Table of distance to the site's neighbours and change in volume per atom for point defects in crystals that contain silver

The table lists the distance to the site's neighbours and change in volume per atom of 18 point defects in crystals that contain silver, calculated with PBEsol in VASP.

| crystal | crystal structure | defect | mean distance to neighbours (Å) | change in volume (%) |
|---|---|---|---|---|
| CuAg4AuSn4 | Pm | 25% Pb | 3.13 | 1.61 |
| InAg | Pm | 20% Cd | 3.12 | 5.23 |
| Ag3Au3Sn2 | P-6m2 | Sb-doped, cell of 24 atoms | 2.99 | 0.45 |
| CaAgP | P-62m | Zn-doped, cell of 27 atoms | 2.97 | -0.19 |
| MgAg | R-3m | 25% Zn | 2.90 | -4.57 |
| CuAg2Sn | Pm | 12.5% Au | 2.89 | 1.09 |
| Ag3Au | P-6m2 | 11.1% Pt | 2.86 | -0.31 |
| Li2Ag3Au3 | P-6m2 | 25% Ga | 2.83 | 0.79 |
| LiAg3I4 | P-43m | Zn-doped, cell of 32 atoms | 2.83 | 0.94 |
| AgCl | R-3m | 12.5% Cd, +2.4% biaxial strain in the (111) plane | 2.80 | 2.54 |
| CuAg | P4/nmm | 12.5% Cd | 2.76 | 3.63 |
| GaAgTe2 | I-42d | P-doped, cell of 32 atoms | 2.70 | 0.63 |
| AgI | rock salt | 6.25% S | 2.57 | -1.50 |
| In5AgS8 | F-43m | 20% Zn | 2.51 | -3.87 |
| Cs2AgSbBr6 | Fm-3m | S-doped, cell of 30 atoms | 2.43 | -2.32 |
| Ag2O | Pn-3m | P-doped, cell of 24 atoms | 2.27 | 4.39 |
| Ag2F | CdI2 type | 25% C | 2.26 | -0.05 |
| CsAgO | I4/mmm | 8.33% Pb | 2.20 | 1.86 |

Of the crystals listed, CuAg4AuSn4 with 25% Pb has the largest distance to the site's neighbours, at 3.13 Å, and CsAgO with 8.33% Pb the smallest, at 2.20 Å. The change in volume per atom does not follow the distance to the site's neighbours in any clear way here. Averaged over the 3 crystals that contain tin, the distance to the site's neighbours is 3.00 Å, against 2.67 Å for the rest.